# Table of minimum optical phonon frequency and mean nearest-neighbour distance for crystals of space group I4mm

The calculations used MACE-MPA-0 as implemented in MACE. They were carried out for 11 crystals of space group I4mm. The table gives the resulting minimum optical phonon frequency and mean nearest-neighbour distance.

```
crystal    min. optical phonon at Γ (cm⁻¹)  mean nearest-neighbour distance (Å)
Zr2HfCN2                            120.87                               2.2689
CoCuPt                              118.96                               2.5792
HfTiVN3                             117.96                               2.0660
BaPb3O4                              51.74                               2.3682
La3YCl4O4                            48.83                               2.5882
MgTi2PbO6                           -39.08                               1.9469
BaNi2BiAs                           -52.27                               2.6468
Ca3HfGeO7                           -99.93                               2.0544
LaLuMgS4                           -109.52                               2.4819
YInPdO4                            -135.96                               2.1459
BaTiTeO2                           -205.42                               2.3551
```

The minimum optical phonon frequency ranges from -205.42 cm⁻¹ for BaTiTeO2 to 120.87 cm⁻¹ for Zr2HfCN2. A crystal's minimum optical phonon frequency gives no clear hint of its mean nearest-neighbour distance in this set. Taken together, the 6 crystals that contain oxygen average -63.30 cm⁻¹ in minimum optical phonon frequency. The remaining crystals average 39.20 cm⁻¹. Negative entries in the phonon table stand for imaginary frequencies. An imaginary frequency means that the structure is not stable in this form.